This brief covers 11 point defects in crystals that contain tin. For each, it gives defect formation energy and outward shift of the neighbours. The values come from PET-MAD-S 1.6 calculations run in UPET.

```
crystal,crystal structure,defect,defect formation energy (eV),mean outward shift of neighbours (Å)
Si4Ge3Sn,P3m1,"Si vacancy (next to 4 Si), cell of 31 atoms",3.047,-0.6
SnPb5Se2S4,Cmmm,"Se vacancy (site 1 of 2), cell of 23 atoms",2.602,-0.1
Si3GeSn,R3m,"Si vacancy (site 5 of 6), cell of 29 atoms",3.615,-0.1
SnP,rock salt,"P-on-Sn antisite, cell of 32 atoms",0.341,-0.1
GaPt6Sn,P4/mmm,"Pt vacancy (next to 8 Pt and 4 Sn), cell of 31 atoms",0.874,0.0
SiGeSn2,P-4m2,"Si-on-Ge antisite, cell of 32 atoms",0.275,0.0
NbSnS2,P6_3/mmc,"Nb vacancy, cell of 31 atoms",4.895,0.0
CdSnSb2,P3m1,"Sb vacancy (next to 3 Cd and 1 Sn), cell of 35 atoms",1.001,0.1
Si4Ge5Sn,Cm,"Sn-on-Ge antisite (site 4 of 5), cell of 30 atoms",0.481,0.1
Si5GeSn2,P-42m,"Sn-on-Ge antisite, cell of 32 atoms",0.241,0.1
Si5GeSnC5,Cm,"Si vacancy (site 2 of 5), cell of 35 atoms",4.444,0.4
```

At the top of the defect formation energy range is the Nb vacancy in NbSnS2, with 4.895 eV. At the bottom is the Sn-on-Ge antisite in Si5GeSn2, with 0.241 eV. In this set, the outward shift of the neighbours does not follow the defect formation energy in any clear way. All defects are in the neutral state. Energies are given for exchange of atoms with the pure elements.